Calculated values of layer spacing and mean nearest-neighbour distance are given below for 6 sheets that contain sulfur. All were obtained with PBEsol+D3(BJ) in VASP 6.6.1.

```
crystal                             form  layer spacing (Å)  mean nearest-neighbour distance (Å)
InSbTe2S                        2 layers               9.09                                2.817
SnS2                            4 layers               5.60                                2.561
GeSeS                           4 layers               5.64                                2.462
Zn2In2S5                        2 layers              15.06                                2.362
SiS2      turned 180°, S over a deeper S               5.59                                2.291
Al2CuS4               parallel, S over S              12.28                                2.242
```

Values of the mean nearest-neighbour distance range from 2.242 Å for Al2CuS4 to 2.817 Å for InSbTe2S. A clear connection between the mean nearest-neighbour distance and the layer spacing is not apparent in these data.